# Calculated defect formation energy and outward shift of the neighbours of point defects in crystals that contain osmium

Calculated values of defect formation energy and outward shift of the neighbours are given below for 7 point defects in crystals that contain osmium. All calculations used PBE and were run in the unnamed plane-wave code.

```
crystal    crystal structure                                                                 defect  defect formation energy (eV)  mean outward shift of neighbours (Å)
Ba2NaOsO6              Fm-3m                                            O vacancy, cell of 29 atoms                           2.7                                 0.168
Os                       hcp                                           Os vacancy, cell of 35 atoms                           3.1                                -0.001
Al2Os                 I4/mmm  Os vacancy, −1.6% biaxial strain in the (001) plane, cell of 26 atoms                           2.5                                -0.031
FeNi6Os                 C2/m             Ni vacancy (next to 2 Fe, 8 Ni and 2 Os), cell of 31 atoms                           1.5                                -0.037
Al13Os4                 C2/m                      Os-on-Al antisite (site 5 of 7), cell of 34 atoms                           0.7                                -0.042
LaOs4As12               Im-3                                    Os-on-As antisite, cell of 34 atoms                           2.4                                -0.106
EuOs4Sb12               Im-3                                    Os-on-Sb antisite, cell of 34 atoms                           1.9                                -0.254
```

Crystals whose defect formation energy is higher mostly show a larger outward shift of the neighbours as well. This does not hold for every pair. The Os-on-As antisite in LaOs4As12 has the higher defect formation energy (2.4 eV against 1.5 eV for the Ni vacancy in FeNi6Os), yet its outward shift of the neighbours is smaller: -0.106 Å against -0.037 Å. The defects carry no charge, and the energies quoted assume atoms are exchanged with the pure elements.